Densities in crystals of space group P4_2/nmc

Listed below are 13 crystals of space group P4_2/nmc with their densities, as computed with PBE in VASP. Values of the mean atomic mass were not calculated but follow from the composition stated in the formula.

```
crystal	mean atomic mass (u)	density (g/cm³)
Al2Rh	52	5.32
GaGe2	72	5.54
Pb2H	138	9.71
RbGe2	77	4.25
GeSe2	77	4.44
Bi2Te	182	8.07
TiTe2	101	6.08
ZrO2	41	5.93
Mg2As	41	2.94
NaP2	28	2.41
Al2Cu	39	4.02
Al2Cl	30	2.28
Ho2O	115	7.92
```

The density ranges from 2.28 g/cm³ for Al2Cl to 9.71 g/cm³ for Pb2H. A higher density tends to accompany a higher mean atomic mass, though not in every case. ZrO2 departs from this tendency: its density is higher than that of RbGe2 (5.93 g/cm³ against 4.25 g/cm³), yet its mean atomic mass is lower (41 u against 77 u). Although its atoms are heavier, RbGe2 is the less dense of the two because they occupy more space, with a volume per atom of 30.02 Å³ against 11.51 Å³ for ZrO2. Bi2Te and Ho2O have nearly the same density (8.07 g/cm³ and 7.92 g/cm³) but clearly different values of mean atomic mass (182 u and 115 u).